The table lists longitudinal speed of sound and Poisson's ratio for 7 crystals of space group Im-3m that contain ruthenium. All values were calculated with PBE in VASP.

```
crystal,longitudinal speed of sound (km/s),Poisson's ratio
Sc4Al3Ru,6.45,0.25
Al4RhRu3,6.60,0.28
Al4CoRu3,6.74,0.27
Al3Ru4Ge,6.44,0.28
Al4Co3Ru,7.28,0.23
AlRu4Ge3,5.70,0.34
Sc4AlRu3,5.73,0.30
```

Longitudinal speed of sound and Poisson's ratio tend to move in opposite directions. Where the longitudinal speed of sound is higher, the Poisson's ratio is mostly lower. Al4RhRu3 goes against this. Its longitudinal speed of sound is higher than that of Sc4Al3Ru, 6.60 km/s against 6.45 km/s. Yet its Poisson's ratio is higher: 0.28 against 0.25. The highest longitudinal speed of sound belongs to Al4Co3Ru (7.28 km/s). The lowest longitudinal speed of sound belongs to AlRu4Ge3 (5.70 km/s).